For 7 films with (001) faces we calculated the density of states near the Fermi level, mean nearest-neighbour distance and surface energy with PW91 in SIESTA. The values are set out in the following table.

```
crystal,crystal structure,film,DOS within 0.2 eV of the Fermi level (states/eV per atom),mean nearest-neighbour distance (Å),surface energy (J/m²)
Cu(001),fcc,8.9 Å,0.267,2.53,1.757
PtSi(001),Pnma,12.0 Å,0.315,2.43,1.530
Cr3S4(001),C2/m,16.2 Å,0.325,2.33,1.412
OsO2(001),rutile,8.0 Å,0.464,1.92,2.121
WMo2(001),Fmmm,13.3 Å,0.789,2.70,2.903
ZrNi(001),Cmcm,10.2 Å,0.862,2.59,2.082
TiW4(001),C2/m,8.2 Å,0.973,2.61,3.849
```

Crystals whose surface energy is higher mostly show a higher density of states near the Fermi level as well. Compare Cu(001) with Cr3S4(001): surface energy 1.757 J/m² against 1.412 J/m², density of states near the Fermi level 0.267 states/eV per atom against 0.325 states/eV per atom. Here the higher surface energy comes with a lower density of states near the Fermi level, contrary to the tendency. OsO2(001) and ZrNi(001) have nearly the same surface energy (2.121 J/m² and 2.082 J/m²) but clearly different densities of states near the Fermi level (0.464 states/eV per atom and 0.862 states/eV per atom). The highest density of states near the Fermi level belongs to TiW4(001) (0.973 states/eV per atom) and the lowest to Cu(001) (0.267 states/eV per atom).